This exercise uses 11 crystals of space group Cmmm that contain silicon. Their band gaps come from calculations with PBE in ABINIT. The crystal structures were relaxed beforehand with PBEsol. The mean atomic mass is not a calculated result. It follows from the formula.

| crystal | mean atomic mass (u) | band gap (eV) |
|---|---|---|
| TiSiO4 | 23.3 | 1.154 |
| HfSiO4 | 45.1 | 1.966 |
| TiSi3O8 | 21.7 | 1.826 |
| Si3CO8 | 18.7 | 2.103 |
| ZrSi3O8 | 25.3 | 3.011 |
| HfSi3O8 | 32.6 | 3.410 |
| SiGeO4 | 27.5 | 3.091 |
| SnSiO4 | 35.1 | 2.110 |
| WMoSi4 | 65.4 | 0.000 |
| HfSiSn2O8 | 47.7 | 2.222 |
| Si3SnO8 | 27.6 | 3.355 |

Is the mean atomic mass related to the band gap here? The table shows no clear link. The series TiSi3O8 1.826 eV, ZrSi3O8 3.011 eV, HfSi3O8 3.410 eV changes one element down a group. The band gap increases at each step. Of all the crystals, HfSi3O8 has the largest band gap. It is 3.410 eV. At the other end stands WMoSi4, with 0.000 eV.